This table covers 15 point defects in crystals that contain phosphorus. Their maximum shift of a host atom and outward shift of the neighbours come from CHGNet 0.3.0 calculations run in the chgnet package.

\begin{tabular}{lrrrr}
\hline
crystal & crystal structure & defect & max. shift of a host atom (Å) & mean outward shift of neighbours (Å) \\
\hline
Ga2InSbP2 & I-4m2 & Sb vacancy, cell of 29 atoms & 0.09 & -0.013 \\
Al4GaAsP4 & R3m & Al vacancy (site 3 of 4), cell of 69 atoms & 0.09 & 0.044 \\
Ga6AsP5 & P3m1 & P vacancy (site 2 of 5), cell of 35 atoms & 0.10 & 0.091 \\
Al7GaP8 & R3m & P vacancy (site 3 of 8), cell of 47 atoms & 0.11 & 0.101 \\
Y2Sc2AlPN4 & Imm2 & Y vacancy (site 2 of 2), cell of 29 atoms & 0.17 & 0.138 \\
In4Sb2AsP & Pmm2 & Sb vacancy (site 1 of 2), cell of 31 atoms & 0.21 & -0.188 \\
Al5SbAs3P & Imm2 & As vacancy (site 2 of 3), cell of 29 atoms & 0.23 & 0.067 \\
Al3Ga2Sb3P2 & R3m & Ga vacancy (site 1 of 2), cell of 39 atoms & 0.26 & -0.176 \\
Al8As5P3 & Pm & As vacancy (site 2 of 5), cell of 31 atoms & 0.27 & 0.247 \\
Li2Fe2AsP & P4mm & Li-on-P antisite, cell of 24 atoms & 0.28 & 0.008 \\
Al3As2P & P3m1 & Al vacancy (site 6 of 6), cell of 35 atoms & 0.31 & -0.200 \\
AlIn5P6 & Pm & In-on-P antisite (site 6 of 6), cell of 24 atoms & 0.36 & 0.231 \\
AlGa2As2P & Pm & Ga vacancy (site 2 of 4), cell of 23 atoms & 0.38 & -0.312 \\
Al6As5P & Pm & Al vacancy (site 2 of 6), cell of 23 atoms & 0.41 & -0.189 \\
MgMo2P2O10 & P1 & Mo vacancy (site 2 of 2), cell of 29 atoms & 2.01 & 0.168 \\
\hline
\end{tabular}

The maximum shift of a host atom and the outward shift of the neighbours vary here without an evident connection.